**A table of maximum atomic spin moments for crystals that contain iodine**

I ran LDA calculations in FLEUR MaX-R8.1 for 9 crystals that contain iodine, and the table below gives the maximum atomic spin moments that came out of them. I should add that the structures used here had already been relaxed with rev-vdW-DF2. I included the mean atomic mass, though it comes from the formula alone and not from the calculations.

```
crystal   structure  mean atomic mass (u)  max. spin moment of an atom (μB)
MnI2      CdI2 type                102.91                             4.380
MnI2           C2/m                102.91                             4.348
NbMnI6        P-31m                113.66                             3.997
FeCuI4         P2/m                104.50                             3.401
FeI2      CdI2 type                103.21                             3.385
Cr2PIBr2       Pmm2                 70.28                             3.027
NiI2           R-3m                104.16                             1.135
CoI2      CdI2 type                104.24                             0.855
Ti2I3Cl3       Amm2                 72.85                             0.086
```

MnI2 (CdI2 type) comes out with the largest maximum atomic spin moment in the table (4.380 μB), and Ti2I3Cl3 with the smallest maximum atomic spin moment (0.086 μB). Between the mean atomic mass and the maximum atomic spin moment I can see no clear relation in this table. Although the mean atomic mass of MnI2 (CdI2 type) (102.91 u) is close to that of CoI2 (104.24 u), the two crystals are quite far apart in maximum atomic spin moment, with 4.380 μB against 0.855 μB. The mean maximum atomic spin moment is 4.242 μB for the 3 crystals that contain manganese and 1.982 μB for all the others.